Films with (001) faces that contain boron: surface energy and mean nearest-neighbour distance

Here are the surface energy and mean nearest-neighbour distance of 10 films with (001) faces that contain boron, as obtained from MACE-MPA-0 calculations with MACE.

| crystal | crystal structure | film | surface energy (J/m²) | mean nearest-neighbour distance (Å) |
|---|---|---|---|---|
| MnB(001) | Pnma | 6.2 Å | 3.0 | 1.92 |
| FeB(001) | Pnma | 7.9 Å | 2.8 | 1.92 |
| CrB(001) | Cmcm | 7.3 Å | 3.6 | 1.93 |
| Co2MoB4(001) | Immm | 12.3 Å | 2.5 | 1.93 |
| NiB(001) | Cmcm | 7.5 Å | 2.8 | 1.95 |
| VB(001) | Cmcm | 8.9 Å | 3.9 | 1.97 |
| TaNiB2(001) | Pnma | 12.2 Å | 2.9 | 1.99 |
| MoB(001) | Cmcm | 6.1 Å | 3.2 | 2.01 |
| TiB(001) | Pnma | 9.1 Å | 3.0 | 2.03 |
| AlMoB(001) | Cmcm | 4.6 Å | 2.6 | 2.12 |

VB(001) has the highest surface energy in the table at 3.9 J/m², and Co2MoB4(001) the lowest surface energy at 2.5 J/m². The surface energy does not follow the mean nearest-neighbour distance in any clear way across these crystals.